## Calculated band gaps for crystals that contain indium

Below you will find 15 crystals that contain indium. Their band gaps were calculated with B3LYP, and PySCF 2.15.1 was the program used. Before these calculations, the crystal structures had been relaxed with PBE. Keep in mind that the mean atomic mass needs no calculation of this kind, since the formula already fixes it.

```
crystal	mean atomic mass (u)	band gap (eV)
Al2In2Sb2AsP (Pmm2)	79.13	1.2
In3Sb2P (I-4m2)	103.16	0.4
AlInSbAs (Pmm2)	84.62	1.0
AlGaIn2As4 (Pm)	78.25	0.9
AlInBiAs (R3m)	106.43	0.4
AlIn2As2P (P3m1)	72.91	1.3
AlIn3Sb3As (R3m)	101.46	0.8
In3As2N (I-4m2)	84.72	0.0
AlIn3AsP3 (R3m)	67.41	1.8
Al3InAs4 (P-43m)	61.93	2.4
AlGa2InSb4 (P-4m2)	96.04	0.0
In2AsP (P3m1)	83.88	0.8
AlInSbAs (R3m)	84.62	0.8
In2CdSe4 (I-42m)	93.99	1.8
GaInSb2 (P-4m2)	107.02	0.0
```

Next, compare mean atomic mass and band gap. In this table, a higher mean atomic mass usually goes along with a smaller band gap. Looking closely, In2CdSe4 and AlGaIn2As4 do not fit the pattern. The mean atomic mass is 93.99 u for In2CdSe4 and 78.25 u for AlGaIn2As4, while the band gap is 1.8 eV for In2CdSe4 and 0.9 eV for AlGaIn2As4, so the band gap of In2CdSe4 is larger. Another counterexample comes from AlIn3Sb3As and In3As2N. If you look at the mean atomic mass, AlIn3Sb3As has the higher value (101.46 u against 84.72 u). Now look at the band gap. Here AlIn3Sb3As has 0.8 eV and In3As2N has 0.0 eV, so the band gap of AlIn3Sb3As is larger than that of In3As2N. Splitting the table into two groups helps. Those that contain gallium, 3 crystals in all, average 0.3 eV in band gap, compared with 1.1 eV for the rest. Two crystals, AlInSbAs (Pmm2) and In3As2N, have nearly equal mean atomic mass (84.62 u, 84.72 u). Their band gap, on the other hand, is clearly different: 1.0 eV compared with 0.0 eV. One caution: a calculation like this cannot show that all of these crystals can be made, and some of them exist only on paper.